**Calculated values of volume per atom, shear modulus and elastic constant C44: crystals of space group P3m1**

The table lists the volume per atom, shear modulus and elastic constant C44 of 9 crystals of space group P3m1, calculated with PBEsol in Quantum ESPRESSO. The mean atomic mass is not a calculated result but follows directly from the formula.

| crystal | volume per atom (Å³) | mean atomic mass (u) | shear modulus (GPa) | C44 (GPa) |
|---|---|---|---|---|
| Cd3HgTeSe3 | 29.86 | 112.79 | 14 | 11.9 |
| MgZnCdTe3 | 31.79 | 97.48 | 15 | 12.4 |
| AlIn3As4 | 26.80 | 83.89 | 27 | 22.2 |
| AlIn3P4 | 24.03 | 61.92 | 34 | 28.1 |
| GaAlAs2 | 22.80 | 61.64 | 40 | 32.3 |
| AlIn3N4 | 14.14 | 53.43 | 61 | 52.6 |
| NbMoSi | 16.15 | 72.31 | 46 | 64.5 |
| GaB2P3 | 14.12 | 30.71 | 84 | 77.0 |
| WSi3C4 | 10.93 | 39.52 | 147 | 109.2 |

Crystals with a higher shear modulus generally have a higher elastic constant C44 as well, though not without exception. AlIn3N4 and NbMoSi run against this trend. The shear modulus of AlIn3N4 is higher (61 GPa versus 46 GPa), while its elastic constant C44 is lower (52.6 GPa versus 64.5 GPa). The elastic constant C44 decreases steadily through AlIn3N4 52.6 GPa, AlIn3P4 28.1 GPa, AlIn3As4 22.2 GPa, where a single element is exchanged for the next one down the group. In terms of elastic constant C44, WSi3C4 comes top with 109.2 GPa and Cd3HgTeSe3 bottom with 11.9 GPa.